## Distance to the site's neighbours, change in volume per atom and density of states near the Fermi level of point defects in crystals that contain indium from calculation

For 6 point defects in crystals that contain indium, the following table gives the distance to the site's neighbours, change in volume per atom and density of states near the Fermi level. These values come from calculations with PBEsol, carried out in GPAW.

<table>
<tr><th>crystal</th><th>crystal structure</th><th>defect</th><th>mean distance to neighbours (Å)</th><th>change in volume (%)</th><th>DOS within 0.4 eV of the Fermi level (states/eV per atom)</th></tr>
<tr><td>KIn6Au4</td><td>P-6m2</td><td>16.7% Cd</td><td>2.88</td><td>-0.5</td><td>0.33</td></tr>
<tr><td>GaInSe2</td><td>P4/mmm</td><td>I-doped, cell of 32 atoms</td><td>2.99</td><td>2.8</td><td>0.40</td></tr>
<tr><td>InAuTe2</td><td>R3m</td><td>25% Si</td><td>2.70</td><td>-2.0</td><td>0.28</td></tr>
<tr><td>GaIn2SbAs2</td><td>P3m1</td><td>25% Sn</td><td>2.66</td><td>2.1</td><td>0.20</td></tr>
<tr><td>In3Ni2Au2Sn3</td><td>P3m1</td><td>16.7% Ga</td><td>2.85</td><td>-1.2</td><td>0.35</td></tr>
<tr><td>In2Hg</td><td>I4/mmm</td><td>25% Cd</td><td>3.22</td><td>-3.1</td><td>0.39</td></tr>
</table>

Crystals with a larger distance to the site's neighbours tend to have a higher density of states near the Fermi level as well, although this is a tendency rather than a strict rule. KIn6Au4 with 16.7% Cd and In3Ni2Au2Sn3 with 16.7% Ga run against this tendency. KIn6Au4 with 16.7% Cd has the larger distance to the site's neighbours (2.88 Å against 2.85 Å), while its density of states near the Fermi level of 0.33 states/eV per atom is lower than the 0.35 states/eV per atom of In3Ni2Au2Sn3 with 16.7% Ga. The two ends of the table in density of states near the Fermi level are I-doped GaInSe2, with 0.40 states/eV per atom, and GaIn2SbAs2 with 25% Sn, with 0.20 states/eV per atom, the former having the highest density of states near the Fermi level and the latter the lowest density of states near the Fermi level.